### Crystals of space group P3m1, calculated net spin moments per atom

The table lists net spin moments per atom for 10 crystals of space group P3m1, calculated with vdW-DF-cx in SIESTA 5.4.2. The calculations use structures relaxed with PBE+D3(BJ). The mean atomic mass column follows directly from each formula and was not calculated. Calculations of this kind do not show whether all of these crystals can be made, and some exist only on paper.

| crystal | mean atomic mass (u) | net moment per atom (μB) |
|---|---|---|
| Ta2ReMoSe8 | 106 | 0.03 |
| NbReTe2Se2 | 115 | 0.00 |
| Re2W2Se3S5 | 95 | 0.03 |
| ReWTeS3 | 99 | 0.00 |
| VSeS | 54 | 0.25 |
| V2Sn3Se8S2 | 77 | 0.15 |
| HfV4Se5S5 | 62 | 0.20 |
| VReTeS3 | 77 | 0.10 |
| V2TeSeS2 | 62 | 0.26 |
| Hf2VSe3S3 | 82 | 0.12 |

Crystals with a higher mean atomic mass mostly have a smaller net spin moment per atom. The trend does not hold for Ta2ReMoSe8 and ReWTeS3. With 106 u against 99 u, the mean atomic mass of Ta2ReMoSe8 is higher, while its net spin moment per atom, 0.03 μB against 0.00 μB, is larger. Separating the 6 crystals that contain vanadium gives a mean net spin moment per atom of 0.18 μB for them and 0.01 μB for the rest.